The table below lists the mean nearest-neighbour distance and Fermi velocity of 10 crystals that contain zirconium, calculated with PBE in VASP.

\begin{tabular}{lrrr}
\hline
crystal & structure & mean nearest-neighbour distance (Å) & mean Fermi velocity (×10⁵ m/s) \\
\hline
ZrRuN2 & P-3m1 & 2.21 & 2.17 \\
Zr3Cd & Cu3Au type & 3.15 & 2.71 \\
ZrTe & WC type & 2.93 & 2.73 \\
ZrRu2Mo & P4/mmm & 2.73 & 3.05 \\
ZrTiC & R3m & 2.19 & 3.14 \\
ZrTaZnPt & P4mm & 2.81 & 3.65 \\
ZrAl & R-3m & 3.03 & 4.03 \\
ZrAl & P4/mmm & 3.00 & 4.85 \\
ZrNbGe2 & Immm & 2.70 & 5.72 \\
ZrIr & CsCl type & 2.86 & 5.88 \\
\hline
\end{tabular}

With 3.15 Å, the mean nearest-neighbour distance of Zr3Cd is the largest in this table. The mean nearest-neighbour distance of ZrTiC, 2.19 Å, is the smallest. In this table, the Fermi velocity and the mean nearest-neighbour distance show no clear relation.